For 6 crystals that contain nickel we computed the maximum atomic spin moment, formation energy and volume per atom with PBE+U in VASP, and the results are collected in the table. The mean atomic mass in the table is not a result of the calculations but follows directly from the formula.

| crystal | max. spin moment of an atom (μB) | formation energy (eV/atom) | mean atomic mass (u) | volume per atom (Å³) |
|---|---|---|---|---|
| SrNi3O4 (R-3c) | 1.74 | -1.393 | 41.0 | 12.2 |
| Gd10NiSb5 (I422) | 7.23 | -0.779 | 140.0 | 27.9 |
| Ni2Te3O9 (P6_3/m) | 1.62 | -1.235 | 46.0 | 16.0 |
| TiNiAgO4 (Imma) | 1.71 | -1.879 | 39.8 | 11.9 |
| K2Na3NiO4 (Pmn2_1) | 2.01 | -1.399 | 27.0 | 16.4 |
| Ba2NiPdF9 (P2_1) | 1.83 | -2.989 | 47.0 | 15.4 |

The largest maximum atomic spin moment belongs to Gd10NiSb5 (7.23 μB), the smallest maximum atomic spin moment to Ni2Te3O9 (1.62 μB). If you compare two crystals from the table, the one with the larger maximum atomic spin moment usually also has the larger volume per atom. The tendency does not hold for SrNi3O4 and Ni2Te3O9. The maximum atomic spin moment of SrNi3O4 is larger, 1.74 μB compared with 1.62 μB, but its volume per atom, 12.2 Å³, is smaller than that of Ni2Te3O9, 16.0 Å³.